Calculated change in volume per atom and distance to the site's neighbours of point defects in crystals that contain silver

Listed here are 10 point defects in crystals that contain silver together with their change in volume per atom and distance to the site's neighbours. All values were obtained from PET-OMAD-S calculations carried out in UPET.

| crystal | crystal structure | defect | change in volume (%) | mean distance to neighbours (Å) |
|---|---|---|---|---|
| SrAg2Si2 | I4/mmm | Y-doped, cell of 25 atoms | -1.97 | 3.29 |
| AgO | P4_2/mmc | N-doped, cell of 32 atoms | -0.53 | 2.07 |
| AgAu2Sn | P-6m2 | Pb-doped, cell of 32 atoms | 0.66 | 2.91 |
| LaAgSb2 | P4/nmm | 12.5% Bi | 0.68 | 2.94 |
| Li3Ag | P6_3/mmc | Mg-doped, cell of 24 atoms | 0.84 | 2.90 |
| TiAg | P4/nmm | 6.25% Hf | 0.98 | 2.89 |
| AgGaS2 | I-42d | Ge-doped, cell of 32 atoms | 1.00 | 2.46 |
| Mg2Zn2AgAu | P-6m2 | Cd-doped, cell of 36 atoms | 1.27 | 2.70 |
| AlCd2AgTe4 | Pmm2 | I-doped, cell of 32 atoms | 1.29 | 3.02 |
| BaMgAgGe2 | I-4m2 | Sn-doped, cell of 25 atoms | 1.78 | 2.81 |

No clear relation between the distance to the site's neighbours and the change in volume per atom is apparent in this table. At 1.78 %, Sn-doped BaMgAgGe2 has the largest change in volume per atom in the table, and Y-doped SrAg2Si2, at -1.97 %, has the smallest.